Below are 9 iridium-doped crystals with their distance to the site's neighbours, change in volume per atom and density of states near the Fermi level. I computed every value in the unnamed code at the PBEsol level.

```
crystal    crystal structure                      defect  mean distance to neighbours (Å)  change in volume (%)  DOS within 0.4 eV of the Fermi level (states/eV per atom)
Al                      Immm  Ir-doped, cell of 48 atoms                            2.757                  -1.1                                                      0.401
Ti                       hcp  Ir-doped, cell of 36 atoms                            2.832                  -0.9                                                      1.330
FeNi3             Cu3Au type  Ir-doped, cell of 32 atoms                            2.513                   1.2                                                      0.912
Co                       hcp  Ir-doped, cell of 36 atoms                            2.495                   1.2                                                      1.038
La2MgCoO6                R-3  Ir-doped, cell of 40 atoms                            1.944                   2.0                                                      0.422
CoSi2               fluorite  Ir-doped, cell of 24 atoms                            2.426                   2.6                                                      0.356
Ru                       hcp  Ir-doped, cell of 36 atoms                            2.670                   0.1                                                      0.769
TaCo2            cubic Laves  Ir-doped, cell of 24 atoms                            2.430                   1.8                                                      1.382
TiCo2            cubic Laves  Ir-doped, cell of 24 atoms                            2.401                   2.1                                                      1.396
```

The change in volume per atom is largest for Ir-doped CoSi2, at 2.6 %, and smallest for Ir-doped Al, at -1.1 %. Most crystals with a larger change in volume per atom come out with a smaller distance to the site's neighbours.

This does not hold for Ir-doped CoSi2 and Ir-doped La2MgCoO6: Ir-doped CoSi2 has the larger change in volume per atom of the two, 2.6 % against 2.0 %, and still the larger distance to the site's neighbours, 2.426 Å against 1.944 Å. I split the table into the 5 crystals that contain cobalt and the others. The mean change in volume per atom is 1.9 % for the first group and -0.2 % for the second.